Results for point defects in crystals that contain sulfur: gap between filled and empty levels and defect formation energy

Listed below are the calculated gap between filled and empty levels and defect formation energy of 6 point defects in crystals that contain sulfur. All values come from r2SCAN+D3(BJ) calculations carried out in GPAW.

| crystal | crystal structure | defect | gap between filled and empty levels (eV) | defect formation energy (eV) |
|---|---|---|---|---|
| Hf2Sn2Se5S3 | P3m1 | Hf interstitial, cell of 37 atoms | 0.000 | −2.1 |
| ZrHf2Se2S4 | C2/m | Zr interstitial, cell of 28 atoms | 0.000 | −1.6 |
| Mo4Te3SeS4 | Pm | Se-on-Te antisite (site 3 of 3), cell of 24 atoms | 0.865 | −0.7 |
| SiS2 | Ibam | S-on-Si antisite, cell of 36 atoms | 2.237 | 1.9 |
| TaReMo2S8 | Pmm2 | Ta-on-Mo antisite (site 2 of 2), cell of 24 atoms | 0.000 | −0.6 |
| W3MoS8 | P-6m2 | Mo-on-W antisite (site 2 of 2), cell of 48 atoms | 0.939 | −0.2 |

Averaged over the 3 crystals that contain selenium, the gap between filled and empty levels is 0.288 eV. For the remaining crystals the mean is 1.059 eV. As a general tendency, the defect formation energy is higher where the gap between filled and empty levels is larger. The tendency does not hold for every pair. For the Se-on-Te antisite in Mo4Te3SeS4, the gap between filled and empty levels is larger than for the Ta-on-Mo antisite in TaReMo2S8 (0.865 eV and 0.000 eV), but the defect formation energy is lower (−0.7 eV and −0.6 eV).